The table below lists the density of states near the Fermi level and Fermi velocity of 10 crystals of two elements, calculated with r2SCAN+rVV10 in VASP. The crystal structures had been relaxed with PBE+D3(BJ) before these calculations. The mean atomic mass follows from the formula, so it is not a calculated result.

| crystal | DOS within 0.2 eV of the Fermi level (states/eV per atom) | mean Fermi velocity (×10⁵ m/s) | mean atomic mass (u) |
|---|---|---|---|
| TaTe2 (R-3m) | 0.6 | 5.35 | 145.38 |
| HfTe2 (CdI2 type) | 0.2 | 4.76 | 144.56 |
| AuSe (NiAs type) | 0.6 | 5.43 | 137.97 |
| CdTe (NiAs type) | 0.2 | 4.62 | 120.00 |
| ZrTe2 (CdI2 type) | 0.3 | 5.28 | 115.47 |
| TaS2 (R-3m) | 0.5 | 5.67 | 81.69 |
| InS (zinc blende) | 0.6 | 4.70 | 73.44 |
| CuSe (P4/nmm) | 0.7 | 4.54 | 71.26 |
| CuSe (Pmmn) | 0.5 | 5.27 | 71.26 |
| MoN (NiAs type) | 0.4 | 7.31 | 54.98 |

Although their mean atomic masses are close (145.38 u for TaTe2, 144.56 u for HfTe2), the densities of states near the Fermi level of TaTe2 and HfTe2 differ clearly: 0.6 states/eV per atom against 0.2 states/eV per atom. For the crystals listed, the mean atomic mass and the density of states near the Fermi level appear to be unrelated in any clear way.